Calculated minimum direct gaps of crystals of space group Pmm2

For 12 crystals of space group Pmm2 we compute the minimum direct gaps with PBE, using CP2K 2026.2, and collect the results in the table below. The geometries rest on r2SCAN, with which we relax each crystal before the calculations reported here. The column of mean atomic masses follows from the formulas and owes nothing to the calculations.

```
crystal     minimum direct gap (eV)  mean atomic mass (u)
ScTaPb2O6                      2.74                  73.6
ZrTi2Pb3O9                     2.21                  63.5
Ta2O5                          2.78                  63.1
Sr2HfTiO6                      2.74                  49.8
Ba3ZrTi2O9                     2.53                  49.5
Zr3HfO8                        4.30                  48.3
Al4As3P                        1.46                  45.5
ZrHfTi2O8                      2.29                  41.1
HfTi2GeO8                      2.39                  39.6
Sc3InN4                        1.50                  38.2
KLaTi2O6                       2.19                  37.0
KScZr2O6                       3.47                  36.2
```

We find no clear connection between the mean atomic mass and the minimum direct gap of these crystals. Zr3HfO8 shows the largest minimum direct gap in the table (4.30 eV), while Al4As3P shows the smallest (1.46 eV).